**Table of maximum atomic spin moment, volume per atom and formation energy for crystals of space group P-1**

Here you find calculated maximum atomic spin moment, volume per atom and formation energy for 7 crystals of space group P-1. The method is PBE+U, and the program is VASP 6.6.1.

| crystal | max. spin moment of an atom (μB) | volume per atom (Å³) | formation energy (eV/atom) |
|---|---|---|---|
| NaGdCl4 | 6.85 | 27.02 | −2.55 |
| KHf2MnF11 | 4.70 | 15.80 | −3.83 |
| Li3ZnFe4O8 | 4.27 | 9.57 | −1.85 |
| SrCo2As2O8 | 2.72 | 13.48 | −1.97 |
| Cs2Li2CrO4 | 1.98 | 17.50 | −2.03 |
| VNiMoO7 | 1.83 | 14.45 | −1.78 |
| VCu4O4 | 1.08 | 12.78 | −1.17 |

As a rule, a larger volume per atom comes with a lower formation energy. There may be exceptions. The trend is not strict. For NaGdCl4 the volume per atom is 27.02 Å³, for KHf2MnF11 it is 15.80 Å³. So NaGdCl4 has the larger volume per atom. But the formation energy of NaGdCl4 (−2.55 eV/atom) is higher than that of KHf2MnF11 (−3.83 eV/atom). NaGdCl4 has the largest volume per atom in the table, with 27.02 Å³. Li3ZnFe4O8 has the smallest volume per atom, with 9.57 Å³.